### Shear modulus, density and mean nearest-neighbour distance computed for crystals that contain gallium

Calculations with SevenNet-0 in SevenNet 0.13.0 give the shear modulus, density and mean nearest-neighbour distance of the 11 crystals that contain gallium shown in the table. The mean atomic mass is not a result of the calculations. It follows directly from the chemical formula.

```
crystal       structure  shear modulus (GPa)  density (g/cm³)  mean nearest-neighbour distance (Å)  mean atomic mass (u)
GaInSb2            Ima2                12.97            5.339                               2.7513                   107
Ga5Sb4As           Imm2                17.36            5.272                               2.6148                    91
GaIn3As2P2         Fmm2                23.13            4.947                               2.4997                    78
Al3Ga2BAs6         P31m                29.96            4.324                               2.3163                    57
AlGaInP3           Imm2                30.18            3.742                               2.4217                    51
ScAlGa6O12           P1                50.09            5.114                               1.8787                    34
Mg2AlGaIn2O8         Pm                55.19            5.059                               1.9772                    36
YScGaN3            Imm2                65.38            5.579                               2.2166                    41
Al3GaIn4N8           Pm                70.96            5.607                               1.9909                    45
YAl4Ga4InN10         Pm                78.76            6.061                               2.1007                    37
MgZnAl3GaO8         R3m                82.90            4.371                               1.9461                    26
```

The shear modulus is highest for MgZnAl3GaO8 and lowest for GaInSb2, at 82.90 GPa and 12.97 GPa respectively. In general, the higher the mean atomic mass, the lower the shear modulus, although the trend is not strict. The trend does not hold for every pair. Al3GaIn4N8 has the higher mean atomic mass (45 u against 34 u), yet its shear modulus is higher than that of ScAlGa6O12 (70.96 GPa against 50.09 GPa). The 3 crystals that contain nitrogen have a mean shear modulus of 71.70 GPa. The others have a mean of 37.72 GPa.

Calculations of this type do not establish that all of these crystals can be made, and some have never been more than a model.